## Calculated volume per atom and density of crystals of two elements

The 16 crystals of two elements in the table below were treated with PBE in the unnamed code, and their calculated volume per atom and density are listed. It should be borne in mind that the mean atomic mass is determined by the formula and not by the calculations.

| crystal | mean atomic mass (u) | volume per atom (Å³) | density (g/cm³) |
|---|---|---|---|
| TiH3 (P6_3/mmc) | 12.72 | 6.1 | 3.48 |
| MoH3 (P4/mmm) | 24.74 | 6.2 | 6.68 |
| RhH2 (rutile) | 34.98 | 7.5 | 7.70 |
| SiO (zinc blende) | 22.04 | 14.4 | 2.54 |
| AlO2 (Pmmm) | 19.66 | 15.4 | 2.11 |
| CdO2 (P6_3/mmc) | 48.14 | 16.2 | 4.94 |
| SiO2 (R32) | 20.03 | 16.4 | 2.03 |
| Si3Ge2 (P6/mmm) | 45.90 | 17.2 | 4.44 |
| Hf5H2 (I4/mmm) | 127.78 | 17.9 | 11.89 |
| Na2C (I4/mmm) | 19.33 | 19.6 | 1.64 |
| HfF5 (Pmmm) | 45.58 | 20.1 | 3.77 |
| Si4Se (P-6m2) | 38.26 | 21.2 | 2.99 |
| InP (I4/mmm) | 72.90 | 21.8 | 5.55 |
| TlCl5 (P6/mmm) | 63.60 | 28.5 | 3.70 |
| Ca4Zn3 (P6/mmm) | 50.92 | 30.4 | 2.79 |
| In3Se (P-6m2) | 105.86 | 36.9 | 4.76 |

- Of the crystals considered, In3Se has the largest volume per atom, at 36.9 Å³, whereas TiH3, at 6.1 Å³, has the smallest.
- Broadly speaking, the mean atomic mass follows the volume per atom: where one is larger, the other is usually higher.
- Na2C and RhH2 depart from this pattern: with 19.6 Å³ against 7.5 Å³, Na2C has the larger volume per atom, yet its mean atomic mass of 19.33 u is lower than the 34.98 u found for RhH2.
- Ca4Zn3 and Hf5H2 likewise run against the trend, since Ca4Zn3 has the larger volume per atom (30.4 Å³ against 17.9 Å³) but a lower mean atomic mass (50.92 u against 127.78 u).
- The mean volume per atom is 9.4 Å³ for the 4 crystals that contain hydrogen and 21.5 Å³ for those that do not.